Using PET-OMAD-S in UPET, I worked out the density and volume per atom for 9 crystals that contain gallium, and these calculated values make up the table below. The mean atomic mass in the table is not a calculated result, as it follows directly from the chemical formula.

| crystal | structure | density (g/cm³) | mean atomic mass (u) | volume per atom (Å³) |
|---|---|---|---|---|
| Ga2InBN4 | Pm | 6.2 | 40.1 | 10.7 |
| Ga3PN2 | Imm2 | 5.4 | 44.7 | 13.8 |
| Ga5AsP4 | I-4m2 | 4.4 | 54.7 | 20.6 |
| GaCu | P3m1 | 8.0 | 66.6 | 13.9 |
| Ga2In4As3N3 | Cm | 6.1 | 72.1 | 19.5 |
| Ga7Sb3As4 | R3 | 5.5 | 82.4 | 25.0 |
| GaCd | Pnma | 7.4 | 91.1 | 20.4 |
| GaSn | NiAs type | 6.6 | 94.2 | 23.6 |
| GaInTeSe | Fmmm | 6.1 | 97.8 | 26.7 |

There is a general tendency for the volume per atom to be larger where the mean atomic mass is higher. Ga2In4As3N3 goes against this. Its mean atomic mass is higher than that of Ga5AsP4 (72.1 u against 54.7 u), yet its volume per atom is smaller (19.5 Å³ against 20.6 Å³). Of the crystals in the table, GaInTeSe has the largest volume per atom (26.7 Å³) and Ga2InBN4 has the smallest volume per atom (10.7 Å³). Averaged over the 3 crystals that contain nitrogen, the volume per atom is 14.7 Å³, compared with 21.7 Å³ for the rest.